**Distance to the site's neighbours, change in volume per atom and substitution energy of copper-doped crystals**

We ran r2SCAN calculations in the unnamed plane-wave code for 17 copper-doped crystals, and the table gives their distance to the site's neighbours, change in volume per atom and substitution energy.

\begin{tabular}{lrrrrr}
\hline
crystal & crystal structure & defect & mean distance to neighbours (Å) & change in volume (\%) & substitution energy (eV) \\
\hline
LaAu & Cmcm & Cu-doped, −0.5\% biaxial strain in the (001) plane, cell of 24 atoms & 3.1252 & -0.517 & 1.54 \\
ThGaIr & P-62m & Cu-doped, cell of 27 atoms & 2.9489 & -0.031 & 1.59 \\
TiAg & P4/nmm & Cu-doped, cell of 32 atoms & 2.8675 & -0.960 & 0.22 \\
In2Ag & I4/mcm & Cu-doped, cell of 24 atoms & 2.8527 & -1.596 & 0.14 \\
AuPt & WC type & Cu-doped, cell of 36 atoms & 2.8014 & -0.876 & -0.46 \\
Ti2PdPt9 & P4/mmm & Cu-doped, cell of 24 atoms & 2.7206 & -0.795 & 0.42 \\
V3Pt & Pm-3n & Cu-doped, cell of 32 atoms & 2.6348 & -0.765 & 2.00 \\
Zn2CdTe3 & P6\_3mc & Cu-doped, cell of 36 atoms & 2.6039 & -0.932 & 1.38 \\
CdHg4Te5 & I-4m2 & Cu-doped, cell of 30 atoms & 2.5813 & -2.592 & 0.53 \\
Zn2CdSb2P4 & P-42m & Cu-doped, cell of 36 atoms & 2.5475 & -1.944 & 0.67 \\
CdHg2Te3 & C2 & Cu-doped, cell of 24 atoms & 2.5252 & -3.419 & 0.92 \\
NbCr2 & cubic Laves & Cu-doped, cell of 24 atoms & 2.5045 & -0.127 & 0.37 \\
MgZn5Te3S3 & Pm & Cu-doped, cell of 24 atoms & 2.4782 & -1.321 & 1.09 \\
Rb2MnS2 & Ibam & Cu-doped, cell of 30 atoms & 2.3779 & -1.461 & 1.89 \\
MgMoO4 & C2/m & Cu-doped, cell of 24 atoms & 2.0836 & -0.705 & 5.32 \\
BaMgF4 & Cmc2\_1 & Cu-doped, cell of 24 atoms & 2.0365 & -0.248 & 5.94 \\
CoPdO2 & R-3m & Cu-doped, cell of 28 atoms & 1.9189 & -0.668 & 0.05 \\
\hline
\end{tabular}

Knowing the substitution energy of a crystal in this table tells little about its distance to the site's neighbours. The 3 crystals that contain magnesium have a mean distance to the site's neighbours of 2.1994 Å. The others average 2.6436 Å. Defects are neutral throughout, and each energy is for atoms exchanged with the pure elements.